Maximum zone-centre phonon frequency without LO shift and Debye temperature across a set of crystals that contain aluminium

We start from 15 crystals that contain aluminium. For each of them the table gives the maximum zone-centre phonon frequency without LO shift and Debye temperature, calculated at the SevenNet-l3i5 level with SevenNet 0.13.0.

```
crystal             max. phonon at Γ, no LO shift (cm⁻¹)  elastic Debye temperature (K)
AlRu (CsCl type)                                  236.70                         403.45
GaAlSb2 (Pmc2_1)                                  259.70                         206.69
SrAl2GaAs (P3m1)                                  277.31                         223.15
TiNbAl2Ru4 (R-3m)                                 288.20                         369.74
AlCu2Rh (P4/mmm)                                  295.88                         337.47
Al4CoNiPt2 (Pm)                                   347.75                         323.02
Ti2AlCu (Pmmm)                                    352.94                         368.19
Al4CuRu (I422)                                    353.72                         308.53
MnAlCoCu (P4mm)                                   362.74                         410.60
Al2Cu2Rh (R3m)                                    374.99                         372.63
Al2CuIr (Cmmm)                                    383.42                         341.98
AlN (rock salt)                                   383.49                        1069.28
La2ScAlO6 (R3)                                    606.35                         412.31
Zn3Al2O6 (R3m)                                    681.35                         501.12
Sr2AlBiO6 (P4/mmm)                                702.67                         508.37
```

- In most cases, the crystal with the higher Debye temperature also has the higher maximum zone-centre phonon frequency without LO shift.
- A counterexample is found in AlRu and Al4CuRu: 403.45 K against 308.53 K in Debye temperature, so AlRu has the higher Debye temperature, but 236.70 cm⁻¹ against 353.72 cm⁻¹ in maximum zone-centre phonon frequency without LO shift, so its maximum zone-centre phonon frequency without LO shift is lower.
- Compare MnAlCoCu and La2ScAlO6. The Debye temperature hardly differs (410.60 K against 412.31 K), while the maximum zone-centre phonon frequency without LO shift differs clearly (362.74 cm⁻¹ against 606.35 cm⁻¹).

Not all of these crystals need be possible to make. The calculations do not settle that question, and some entries exist only on paper.